The table gives the density, volume per atom, Fermi velocity and density of states near the Fermi level calculated for 13 crystals of two elements. The calculations were performed with SIESTA at the vdW-DF-cx level.

```
crystal	density (g/cm³)	volume per atom (Å³)	mean Fermi velocity (×10⁵ m/s)	DOS within 0.2 eV of the Fermi level (states/eV per atom)
WN (NiAs type)	16.30	10.07	8.0	0.40
NbC (rock salt)	7.82	11.14	8.1	0.37
VFe (CsCl type)	7.68	11.54	2.8	1.35
VAl (Cmmm)	4.60	14.05	3.7	0.62
PtRu (P4/mmm)	17.25	14.26	4.7	1.37
TaIr3 (Cu3Au type)	21.32	14.75	6.2	0.36
HfRu (CsCl type)	13.93	16.66	7.1	0.23
Hf3Zn (Pmm2)	12.64	19.73	2.2	0.89
CuSe (wurtzite)	5.71	20.71	4.6	0.77
GaGe (zinc blende)	4.93	23.99	7.4	0.60
MgIn3 (Cu3Au type)	6.23	24.58	12.7	0.39
GaS (zinc blende)	3.29	25.67	3.9	0.72
CdTe (rock salt)	7.22	27.60	5.5	0.42
```

The lowest density of states near the Fermi level is obtained for HfRu, with 0.23 states/eV per atom, and the highest for PtRu, with 1.37 states/eV per atom. On the whole, crystals with a higher density of states near the Fermi level are found to have a lower Fermi velocity. Contrary to this tendency, WN has a higher density of states near the Fermi level than TaIr3 (0.40 states/eV per atom against 0.36 states/eV per atom), while its Fermi velocity is higher (8.0 ×10⁵ m/s against 6.2 ×10⁵ m/s).